We calculated the effective hole mass, band gap and effective electron mass of 16 crystals that contain bismuth. The method was PBEsol, and the program was GPAW. Structural relaxation was done separately, using PBE. Unlike the other columns, the mean atomic mass is not computed. It is fixed by the composition.

| crystal | structure | hole mass (mₑ) | band gap (eV) | mean atomic mass (u) | electron mass (mₑ) |
|---|---|---|---|---|---|
| Li2NbBiO6 | R-3 | 2.158 | 1.29 | 41.18 | 0.73 |
| LaAl2BiO6 | P-3m1 | 1.960 | 2.12 | 49.78 | 0.45 |
| LiZrTiBiO6 | Cm | 1.817 | 2.98 | 45.10 | 2.33 |
| LaAl2BiO6 | R32 | 1.795 | 2.57 | 49.78 | 0.32 |
| Bi2AsPO8 | C2 | 1.706 | 3.20 | 54.32 | 0.88 |
| KLi6BiO6 | R-3m | 1.685 | 1.52 | 27.55 | 0.49 |
| ScAlBi2O6 | P-6m2 | 1.420 | 1.15 | 58.59 | 0.29 |
| ScBBi2O6 | R3 | 1.375 | 2.86 | 56.97 | 1.20 |
| AlGaBi2O6 | R-3 | 1.049 | 2.50 | 61.07 | 0.37 |
| K3BiSbCl9 | P3m1 | 0.977 | 2.58 | 54.79 | 0.91 |
| Na3BiSbCl9 | P3m1 | 0.690 | 2.43 | 51.34 | 0.86 |
| GaIn2BiSe6 | R3 | 0.567 | 0.65 | 98.22 | 0.22 |
| ScBiSb2Te4Se2 | Pm | 0.394 | 0.70 | 116.58 | 0.40 |
| Sc2BiSbTe4Se2 | Pm | 0.291 | 0.37 | 108.90 | 0.39 |
| Ba2NaLiBi2 | P-62m | 0.134 | 0.39 | 120.42 | 0.07 |
| BaSrMg4Bi4 | P-3m1 | 0.089 | 0.42 | 115.81 | 0.04 |

- The effective hole mass of Li2NbBiO6 is the largest in this set, at 2.158 mₑ. At the other end, BaSrMg4Bi4 has an effective hole mass of 0.089 mₑ.
- In this table, the effective hole mass mostly falls as the mean atomic mass rises. A few crystals may depart from this.
- Compare ScAlBi2O6 with Na3BiSbCl9. The mean atomic mass is 58.59 u for ScAlBi2O6 and 51.34 u for Na3BiSbCl9. The effective hole mass, however, is 1.420 mₑ for ScAlBi2O6 and 0.690 mₑ for Na3BiSbCl9, so that of ScAlBi2O6 is larger.
- Averaged over the 9 crystals that contain oxygen, the effective hole mass is 1.663 mₑ. Averaged over the rest, it is 0.449 mₑ.